## Calculated volume per atom, formation energy and density for crystals that contain tungsten

For 7 crystals that contain tungsten, the volume per atom, formation energy and density were calculated with rev-vdW-DF2 using VASP 6.6.1, and the results are given below. The mean atomic mass in the table is not a calculated result but follows directly from the formula.

\begin{tabular}{lrrrrr}
\hline
crystal & structure & volume per atom (Å³) & formation energy (eV/atom) & mean atomic mass (u) & density (g/cm³) \\
\hline
WPI & P-6m2 & 20.36 & 0.2193 & 114 & 9.292 \\
W4Te3Se4S & Pm & 22.19 & -0.4001 & 122 & 9.141 \\
PtWSe4 & P3m1 & 21.64 & -0.2620 & 116 & 8.888 \\
W2Se3S & P-3m1 & 19.92 & -0.6472 & 106 & 8.845 \\
Nb2W2Te7Se & P3m1 & 25.37 & -0.2785 & 127 & 8.321 \\
NbW3TeSe4S3 & Cm & 20.53 & -0.7038 & 99 & 7.982 \\
PtWS4 & P-3m1 & 18.54 & -0.5199 & 85 & 7.569 \\
\hline
\end{tabular}

The volume per atom and the mean atomic mass tend to rise together: a larger volume per atom usually goes with a higher mean atomic mass. Compared with WPI, NbW3TeSe4S3 has a larger volume per atom (20.53 Å³ against 20.36 Å³) but a lower mean atomic mass (99 u against 114 u), which runs against the trend.